Table of net spin moment per atom and work function for single layers

For 10 single layers we calculated net spin moment per atom and work function with PBE, using VASP 6.6.1, and collected the results in the table.

| crystal | net moment per atom (μB) | work function (eV) |
|---|---|---|
| NbFeS4 | 0.0 | 5.5 |
| VPtSe2S2 | 0.2 | 5.5 |
| VSbSe4 | 0.2 | 5.4 |
| VPt2Se6 | 0.1 | 5.3 |
| NbCrSe4 | 0.4 | 5.2 |
| NiPSeS2 | 0.4 | 5.1 |
| NiPSe3 | 0.3 | 4.9 |
| Ca2FeClO3 | 0.6 | 4.8 |
| FeTe | 1.0 | 4.3 |
| Fe2GePbI2 | 0.9 | 4.2 |

Crystals with a larger net spin moment per atom mostly have a smaller work function. VPtSe2S2 and VPt2Se6 go against this. The net spin moment per atom is 0.2 μB for VPtSe2S2 and 0.1 μB for VPt2Se6, while the work function is 5.5 eV for VPtSe2S2 and 5.3 eV for VPt2Se6, so VPtSe2S2 has the larger work function despite its larger net spin moment per atom. The 3 crystals that contain vanadium have a mean work function of 5.4 eV. The others average 4.9 eV.